rev-vdW-DF2 calculations in VASP 6.6.1 gave the band gap, energy above the bulk and mean nearest-neighbour distance listed here for 10 sheets that contain antimony.

| crystal | form | band gap (eV) | energy above the bulk (J/m²) | mean nearest-neighbour distance (Å) |
|---|---|---|---|---|
| LiSbO2 | 3 layers | 0.989 | 0.227 | 1.99 |
| CrSbS3 | 2 layers | 0.000 | 0.332 | 2.41 |
| Ge2BiSbS5 | single layer | 0.721 | 0.303 | 2.71 |
| AlGe2SbSe5 | single layer | 0.737 | 0.359 | 2.73 |
| SnBiSbS4 | single layer | 0.710 | 0.305 | 2.78 |
| CoSb2Te4 | single layer | 0.000 | 0.389 | 2.84 |
| BiSb3Te3S3 | single layer | 0.712 | 0.318 | 2.84 |
| FeBiSbTe4 | single layer | 0.000 | 0.347 | 2.93 |
| Sc2BiSbTe6 | single layer | 1.154 | 0.401 | 2.94 |
| BiSbTe3 | 2 layers | 0.438 | 0.369 | 3.08 |

No clear relation between band gap and mean nearest-neighbour distance was found in this table.